Zirconium-doped crystals compared by density of states near the Fermi level and substitution energy

None of the numbers in this table were measured. They are the density of states near the Fermi level and substitution energy of 8 zirconium-doped crystals, computed with PBEsol in Quantum ESPRESSO 7.5.

| crystal | crystal structure | defect | DOS within 0.4 eV of the Fermi level (states/eV per atom) | substitution energy (eV) |
|---|---|---|---|---|
| La | fcc | Zr-doped, cell of 36 atoms | 1.6 | 0.515 |
| TaNbCr4 | F-43m | Zr-doped, cell of 24 atoms | 1.0 | 0.239 |
| TiTaRu2 | P4/mmm | Zr-doped, cell of 32 atoms | 1.0 | 0.515 |
| TiSi | Cmmm | Zr-doped, +1.2% biaxial strain in the (100) plane, cell of 32 atoms | 0.6 | 0.138 |
| TaVC2 | R-3m | Zr-doped, cell of 28 atoms | 0.4 | -0.260 |
| Hf3TiN4 | Pm-3m | Zr-doped, cell of 32 atoms | 0.3 | -0.202 |
| HfTi2CN2 | P-3m1 | Zr-doped, cell of 24 atoms | 0.3 | 0.279 |
| ScN | rock salt | Zr-doped, cell of 32 atoms | 0.1 | -0.427 |

There is a general tendency in the table for a higher substitution energy to go along with a higher density of states near the Fermi level. The tendency does not hold everywhere. Compared with Zr-doped TiSi, Zr-doped HfTi2CN2 has a higher substitution energy (0.279 eV against 0.138 eV) but a lower density of states near the Fermi level (0.3 states/eV per atom against 0.6 states/eV per atom).

No crystal here exceeds Zr-doped La in density of states near the Fermi level, which reaches 1.6 states/eV per atom, and none falls below Zr-doped ScN, at 0.1 states/eV per atom. If we separate the 3 crystals that contain nitrogen from the rest, the mean density of states near the Fermi level comes to 0.2 states/eV per atom for that group and 0.9 states/eV per atom for the others.

All defects are treated as neutral, with energies given for atoms exchanged with the pure elements.